Calculated density of states near the Fermi level and maximum atomic spin moment for crystals that contain gold

This table lists density of states near the Fermi level and maximum atomic spin moment for 10 crystals that contain gold, all calculated with PBEsol in SIESTA. All structures had already been relaxed with PBE before these calculations.

```
crystal	structure	DOS within 0.2 eV of the Fermi level (states/eV per atom)	max. spin moment of an atom (μB)
Co2Au3	R-3m	1.16	1.85
FeCuAuPt	Pmm2	0.71	3.15
Ni5Au2	C2/m	1.77	0.56
Fe2Ni3Au3	P-4m2	1.12	3.17
Fe2CuAuBi2	P-4m2	0.96	2.65
Mn4Zn3Au	P4/mmm	0.61	3.78
CoCuAu2Pd2	Pm	0.99	1.99
TiAu3	I4/mmm	0.77	0.23
MnCuAuPt	Pmm2	0.27	4.00
Cs2MnAuCl6	P-3m1	0.60	4.24
```

The largest maximum atomic spin moment in the table belongs to Cs2MnAuCl6, at 4.24 μB, and the smallest to TiAu3, at 0.23 μB. Density of states near the Fermi level and maximum atomic spin moment mostly pull in opposite directions in this table. One exception is Fe2Ni3Au3 against TiAu3: Fe2Ni3Au3 has the higher density of states near the Fermi level (1.12 states/eV per atom versus 0.77 states/eV per atom), but its maximum atomic spin moment is larger, 3.17 μB versus 0.23 μB. Of the crystals listed, 3 contain manganese. Their maximum atomic spin moment averages 4.01 μB, against 1.94 μB for the remaining ones. The calculations say nothing about whether each of these crystals can be made, and some of them exist only on paper.